The table below lists the density and volume per atom of 11 crystals of space group R-3m, calculated with rVV10 in the unnamed plane-wave code. We should add that the mean atomic mass does not come from the calculations, since it is fixed by the chemical formula alone.

| crystal | density (g/cm³) | volume per atom (Å³) | mean atomic mass (u) |
|---|---|---|---|
| Zr2AlRh4Sb | 8.979 | 17.17 | 92.9 |
| Zr2AlRh4Bi | 9.677 | 17.80 | 103.8 |
| MnS2 | 3.313 | 19.89 | 39.7 |
| Tl2O | 9.844 | 23.88 | 141.6 |
| MnBr2 | 4.432 | 26.82 | 71.6 |
| Sb2Se2S | 5.310 | 27.12 | 86.7 |
| GeSb2Te2Se2 | 5.997 | 28.85 | 104.2 |
| Bi2Se3 | 7.259 | 29.96 | 131.0 |
| GeTe | 5.535 | 30.03 | 100.1 |
| GeBi2Te2Se2 | 7.112 | 30.14 | 129.1 |
| GeSn3I8 | 4.936 | 40.48 | 120.3 |

The density ranges from 3.313 g/cm³ for MnS2 up to 9.844 g/cm³ for Tl2O. In most cases, a crystal with a higher mean atomic mass also has a higher density, though this should be read as a tendency rather than a strict rule.

Looking closely, GeSn3I8 and Zr2AlRh4Sb do not fit the pattern. The mean atomic mass is 120.3 u for GeSn3I8 and 92.9 u for Zr2AlRh4Sb, while the density is 4.936 g/cm³ for GeSn3I8 and 8.979 g/cm³ for Zr2AlRh4Sb, so the density of GeSn3I8 is lower. The atoms of GeSn3I8 occupy more room than those of Zr2AlRh4Sb, at 40.48 Å³ per atom against 17.17 Å³. Because density equals mean atomic mass divided by volume per atom, this is why GeSn3I8 is less dense even though its atoms are heavier. Another case of this kind is GeBi2Te2Se2 set beside Zr2AlRh4Bi: the mean atomic mass of GeBi2Te2Se2 is higher (129.1 u versus 103.8 u), whereas its density is lower, 7.112 g/cm³ against 9.677 g/cm³ for Zr2AlRh4Bi. Density is the mean atomic mass over the volume per atom, so the heavier atoms of GeBi2Te2Se2 are outweighed by the space they fill. Each takes up 30.14 Å³, against 17.80 Å³ in Zr2AlRh4Bi, and this is why GeBi2Te2Se2 is the less dense crystal.